Set out below are the maximum shift of a host atom and defect formation energy of 13 antimony interstitials. Every value was calculated with MACE, using MACE-MPA-0.

```
crystal      crystal structure                             defect  max. shift of a host atom (Å)  defect formation energy (eV)
ZrHf2Ni4Sb4              I-42m  Sb interstitial, cell of 34 atoms                          0.180                         0.645
Zr3Ni3Sb4                I-43d  Sb interstitial, cell of 41 atoms                          0.863                         3.831
GaIn3Sb4                 P-43m  Sb interstitial, cell of 33 atoms                          1.068                         2.264
Al5Sb3As2                I-4m2  Sb interstitial, cell of 31 atoms                          1.447                         2.792
Ga3Sb2As                  P3m1  Sb interstitial, cell of 25 atoms                          1.618                         2.585
AlGaIn2Sb4                  Pm  Sb interstitial, cell of 33 atoms                          1.989                         2.014
SrSb2O6                  P-31m  Sb interstitial, cell of 28 atoms                          2.008                         2.793
BaTaSbO6                  P312  Sb interstitial, cell of 28 atoms                          2.118                         2.324
Al4GaSb5                    Cm  Sb interstitial, cell of 31 atoms                          2.188                         3.059
Zr4GeSb7                    Pm  Sb interstitial, cell of 25 atoms                          2.195                         4.410
In4SbAs2P                   Pm  Sb interstitial, cell of 33 atoms                          2.288                         2.308
Li3Sb                 P6_3/mmc  Sb interstitial, cell of 25 atoms                          2.292                         0.544
LiSbSe2                 P2_1/m  Sb interstitial, cell of 33 atoms                          3.432                         0.485
```

One looks in vain here for a systematic link between the defect formation energy and the maximum shift of a host atom. No crystal in the table exceeds the Sb interstitial in Zr4GeSb7 in defect formation energy (4.410 eV), and none falls below the Sb interstitial in LiSbSe2 (0.485 eV). In what follows the defects carry no charge, and the pure elements serve as the reference for atoms added or removed.